Table of minimum direct gaps for crystals with the rock-salt structure

Here are the minimum direct gaps of 10 crystals with the rock-salt structure, as obtained from r2SCAN calculations with GPAW 26.7.0. Before these calculations, the structures had been relaxed with PBEsol. The calculations do not produce the mean atomic mass. It is taken from the formula.

| crystal | minimum direct gap (eV) | mean atomic mass (u) |
|---|---|---|
| LuN | 0.856 | 94.49 |
| RbBr | 4.978 | 82.69 |
| NaI | 4.541 | 74.95 |
| AgCl | 3.751 | 71.66 |
| RbF | 6.542 | 52.23 |
| NaBr | 5.024 | 51.45 |
| RbH | 3.303 | 43.24 |
| ZnO | 2.988 | 40.69 |
| CaS | 3.607 | 36.07 |
| NaF | 7.137 | 20.99 |

There is no clear trend between the minimum direct gap and the mean atomic mass here. The 3 crystals that contain sodium have a mean minimum direct gap of 5.567 eV, against 3.718 eV for the rest. A close match in minimum direct gap does not mean a close mean atomic mass. RbBr and NaBr have 4.978 eV and 5.024 eV, but 82.69 u and 51.45 u. LuN sits at the low end with a minimum direct gap of 0.856 eV, and NaF at the high end with 7.137 eV.